We calculated the surface energy, mean nearest-neighbour distance and work function of 11 films that contain yttrium with PBE, using VASP, and collected the results in this table.

```
crystal         crystal structure    film  surface energy (J/m²)  mean nearest-neighbour distance (Å)  work function (eV)
YScN2(100)                 P4/nmm   5.0 Å                   2.52                                2.182               3.055
YTlGe(010)                   Cmcm  10.3 Å                   0.87                                2.950               3.349
YInN2(100)                 P4/nmm   8.6 Å                   1.76                                2.286               3.797
YCu(110)                CsCl type  14.8 Å                   1.05                                2.894               3.249
YN(110)                 rock salt   8.7 Å                   2.28                                2.330               2.621
LuYBiAs(11-20)                R3m   8.4 Å                   1.02                                2.857               3.929
YPt2Si2(100)               P4/nmm   4.2 Å                   1.33                                2.491               4.305
YB6(111)                    Pm-3m  11.8 Å                   1.35                                1.805               4.285
YSc2In2N5(100)               C2/m   9.5 Å                   2.00                                2.198               5.015
YIn2N3(001)                  Immm  10.0 Å                   1.88                                2.276               4.885
YSb(001)                rock salt  15.5 Å                   0.53                                3.061               4.131
```

The surface energy ranges from 0.53 J/m² for YSb(001) up to 2.52 J/m² for YScN2(100). The surface energy and the mean nearest-neighbour distance mostly move in opposite directions, so a higher surface energy usually means a smaller mean nearest-neighbour distance. Compare YN(110) with YB6(111). Although the surface energy of YN(110) is higher (2.28 J/m² against 1.35 J/m²), its mean nearest-neighbour distance is larger, at 2.330 Å against 1.805 Å. With a surface energy of 1.33 J/m² for YPt2Si2(100) and 1.35 J/m² for YB6(111), the two are almost level, yet their values of mean nearest-neighbour distance differ clearly, at 2.491 Å and 1.805 Å. For the 5 crystals that contain nitrogen, the mean surface energy comes to 2.09 J/m². The remaining crystals average 1.03 J/m².